**Surface energy and density of states near the Fermi level computed for a set of films with (101) faces**

Computed values of the surface energy and density of states near the Fermi level are given for 12 films with (101) faces. We used PBE within Quantum ESPRESSO.

<table>
<tr><th>crystal</th><th>crystal structure</th><th>film</th><th>surface energy (J/m²)</th><th>DOS within 0.2 eV of the Fermi level (states/eV per atom)</th></tr>
<tr><td>YCo2B2(101)</td><td>I4/mmm</td><td>6.6 Å</td><td>2.4</td><td>0.48</td></tr>
<tr><td>Ta2Si(101)</td><td>I4/mcm</td><td>3.9 Å</td><td>2.4</td><td>0.87</td></tr>
<tr><td>Zn2AlNi3(101)</td><td>P4/mmm</td><td>10.7 Å</td><td>1.8</td><td>0.50</td></tr>
<tr><td>MoGe2(101)</td><td>I4/mmm</td><td>6.2 Å</td><td>1.6</td><td>0.78</td></tr>
<tr><td>Co2NiSi6(101)</td><td>I4/mmm</td><td>11.1 Å</td><td>1.6</td><td>0.38</td></tr>
<tr><td>ZrH(101)</td><td>P4_2/mmc</td><td>5.4 Å</td><td>1.5</td><td>1.06</td></tr>
<tr><td>WGe2(101)</td><td>I4/mmm</td><td>9.3 Å</td><td>1.4</td><td>0.42</td></tr>
<tr><td>TiH2(101)</td><td>I4/mmm</td><td>7.6 Å</td><td>1.3</td><td>0.57</td></tr>
<tr><td>BaRu2As2(101)</td><td>I4/mmm</td><td>11.9 Å</td><td>1.2</td><td>0.68</td></tr>
<tr><td>AlPt(101)</td><td>P4/mmm</td><td>12.8 Å</td><td>1.0</td><td>0.28</td></tr>
<tr><td>Sn(101)</td><td>I4_1/amd</td><td>22.7 Å</td><td>0.4</td><td>0.50</td></tr>
<tr><td>In(101)</td><td>I4/mmm</td><td>13.8 Å</td><td>0.3</td><td>0.53</td></tr>
</table>

We find no clear trend between the density of states near the Fermi level and the surface energy.